## Films that contain tantalum, calculated density of states near the Fermi level and work function

We ran PBE calculations in CP2K for 7 films that contain tantalum and report their density of states near the Fermi level and work function in the following table. All structures were first relaxed with LDA and then used as they were.

\begin{tabular}{lrrrr}
\hline
crystal & crystal structure & film & DOS within 0.2 eV of the Fermi level (states/eV per atom) & work function (eV) \\
\hline
TaMo4(010) & Fmmm & 6.7 Å & 0.996 & 4.50 \\
Ta2NbN3(010) & Ima2 & 4.5 Å & 0.861 & 4.43 \\
TaAl2Ni(100) & I-4m2 & 5.6 Å & 0.711 & 4.45 \\
TaNbWC3(110) & I4mm & 8.8 Å & 0.471 & 3.81 \\
TiTaAl4(100) & P2/m & 18.1 Å & 0.428 & 4.32 \\
HfTaN2(11-20) & P-6m2 & 6.0 Å & 0.412 & 4.00 \\
TaNbC2(11-20) & P-6m2 & 11.0 Å & 0.314 & 4.01 \\
\hline
\end{tabular}

The work function ranges from 3.81 eV for TaNbWC3(110) to 4.50 eV for TaMo4(010). In most cases, the crystal with the higher density of states near the Fermi level also has the larger work function. An example that does not fit is TaNbWC3(110), whose density of states near the Fermi level (0.471 states/eV per atom) is higher than that of TaNbC2(11-20) (0.314 states/eV per atom), although its work function (3.81 eV) is smaller than that of TaNbC2(11-20) (4.01 eV).